## Films that contain hafnium: computed work function, surface energy and density of states near the Fermi level

The table below lists the work function, surface energy and density of states near the Fermi level of 10 films that contain hafnium, all calculated with PBE in Quantum ESPRESSO.

| crystal | crystal structure | film | work function (eV) | surface energy (J/m²) | DOS within 0.2 eV of the Fermi level (states/eV per atom) |
|---|---|---|---|---|---|
| MgHf(11-20) | WC type | 4.6 Å | 3.5 | 1.3 | 1.4 |
| HfTiC(100) | Cmmm | 7.1 Å | 3.4 | 2.2 | 1.1 |
| BaHfZn2(110) | P4/mmm | 9.9 Å | 2.5 | 0.6 | 0.8 |
| HfWC(11-20) | P3m1 | 6.2 Å | 3.5 | 3.0 | 0.6 |
| HfMoCN(11-20) | P3m1 | 9.0 Å | 4.0 | 2.5 | 0.6 |
| HfAl3(100) | I4/mmm | 8.0 Å | 4.3 | 1.7 | 0.5 |
| ZrHfSi2(010) | P2_1/m | 7.6 Å | 3.6 | 1.8 | 0.5 |
| HfTi2N3(010) | Immm | 8.7 Å | 2.6 | 1.4 | 0.5 |
| HfWO4(100) | I-4m2 | 6.0 Å | 4.0 | 1.0 | 0.4 |
| Zr2HfN3(100) | C2/m | 6.9 Å | 2.3 | 1.4 | 0.3 |

Here, density of states near the Fermi level and surface energy vary without any clear connection between them.